Calculations with SevenNet-l3i5, run in SevenNet 0.13.0, provide the maximum zone-centre phonon frequency without LO shift, elastic constant C11 and Debye temperature of the 6 crystals that contain indium below.

```
crystal,structure,"max. phonon at Γ, no LO shift (cm⁻¹)",C11 (GPa),elastic Debye temperature (K)
InIrO4,I4_1md,704.16,338,370.2
Al2InAsP2,P3m1,392.33,111,348.4
In2CO,R-3m,384.64,185,293.8
Ga2InSbAs2,P3m1,228.69,74,221.4
Ta6InSn,Pm-3,173.63,278,211.9
AlInAu,half-Heusler,147.88,98,129.9
```

The table places InIrO4 at the top in maximum zone-centre phonon frequency without LO shift with 704.16 cm⁻¹ and AlInAu at the bottom with 147.88 cm⁻¹. Without exception, a crystal with a higher rank in maximum zone-centre phonon frequency without LO shift also has a higher rank in Debye temperature.